For 12 crystals of space group I-4m2 I ran HSE06 calculations in the unnamed code. The table shows the resulting formation energy, density of states near the Fermi level and volume per atom. I didn't compute the mean atomic mass. It is simply worked out from the formula.

<table>
<tr><th>crystal</th><th>formation energy (eV/atom)</th><th>mean atomic mass (u)</th><th>DOS within 0.2 eV of the Fermi level (states/eV per atom)</th><th>volume per atom (Å³)</th></tr>
<tr><td>In2AuBiSe2</td><td>-0.23</td><td>132.26</td><td>0.045</td><td>31.031</td></tr>
<tr><td>BaMgAl3</td><td>-0.24</td><td>48.52</td><td>0.285</td><td>25.054</td></tr>
<tr><td>BaMgGa3</td><td>-0.43</td><td>74.16</td><td>0.289</td><td>23.896</td></tr>
<tr><td>BaMgSi3</td><td>-0.14</td><td>49.18</td><td>0.268</td><td>22.270</td></tr>
<tr><td>SrCuAgGe2</td><td>-0.33</td><td>80.86</td><td>0.283</td><td>20.298</td></tr>
<tr><td>SrCuAuGe2</td><td>-0.43</td><td>98.68</td><td>0.274</td><td>20.134</td></tr>
<tr><td>SrZnCuGe2</td><td>-0.41</td><td>72.36</td><td>0.179</td><td>19.506</td></tr>
<tr><td>SrCuPdGe2</td><td>-0.57</td><td>80.57</td><td>0.359</td><td>19.363</td></tr>
<tr><td>Zr4CN2</td><td>-1.37</td><td>57.85</td><td>0.499</td><td>14.015</td></tr>
<tr><td>Hf4CN2</td><td>-1.31</td><td>107.71</td><td>0.467</td><td>13.556</td></tr>
<tr><td>Nb4CN2</td><td>-0.95</td><td>58.81</td><td>0.361</td><td>11.907</td></tr>
<tr><td>Ti4CN2</td><td>-1.41</td><td>33.07</td><td>0.512</td><td>10.817</td></tr>
</table>

Crystals with a higher density of states near the Fermi level mostly have a lower formation energy, though not in every case. It doesn't hold for every pair. For BaMgAl3 I get a density of states near the Fermi level of 0.285 states/eV per atom and a formation energy of -0.24 eV/atom, for SrCuAuGe2 a density of states near the Fermi level of 0.274 states/eV per atom and a formation energy of -0.43 eV/atom, so BaMgAl3 has the higher density of states near the Fermi level but its formation energy is higher.

The mean formation energy is -1.26 eV/atom among the 4 crystals that contain carbon, against -0.35 eV/atom among those that don't. I get the highest formation energy for BaMgSi3, -0.14 eV/atom, and the lowest formation energy for Ti4CN2, -1.41 eV/atom.